**Computed minimum direct gap and mean nearest-neighbour distance in a set of crystals of three elements**

For 15 crystals of three elements, the minimum direct gap and mean nearest-neighbour distance were calculated with PBEsol, using ABINIT. The results are given in the following table.

| crystal | minimum direct gap (eV) | mean nearest-neighbour distance (Å) |
|---|---|---|
| AlB3N4 (P3m1) | 4.741 | 1.584 |
| AlB2N3 (P3m1) | 4.029 | 1.592 |
| CaZrO3 (cubic perovskite) | 3.567 | 2.218 |
| Li3SbO4 (Pmn2_1) | 2.796 | 1.917 |
| KNbO3 (Amm2) | 2.767 | 2.077 |
| AlGa2N3 (Cc) | 2.407 | 1.913 |
| Mg3SbH3 (Pm-3m) | 1.556 | 2.604 |
| Li3BiO4 (Pmn2_1) | 1.357 | 1.960 |
| Al2AsP (P-4m2) | 1.337 | 2.410 |
| CdZnS2 (P3m1) | 1.305 | 2.372 |
| Zn5Se4S (R3m) | 1.269 | 2.401 |
| Ag2HgI4 (I-4) | 1.101 | 2.804 |
| InAgO2 (R-3m) | 1.009 | 2.091 |
| BeSnP2 (I-42d) | 0.960 | 2.261 |
| Al2GaSb3 (I-4m2) | 0.687 | 2.659 |

As a tendency, the crystals whose minimum direct gap is larger show a smaller mean nearest-neighbour distance. One departure from this concerns Mg3SbH3 and InAgO2. Although the minimum direct gap of Mg3SbH3 is larger, at 1.556 eV against 1.009 eV, its mean nearest-neighbour distance is larger, at 2.604 Å against 2.091 Å. Of all entries, Ag2HgI4 has the largest mean nearest-neighbour distance (2.804 Å) and AlB3N4 the smallest (1.584 Å).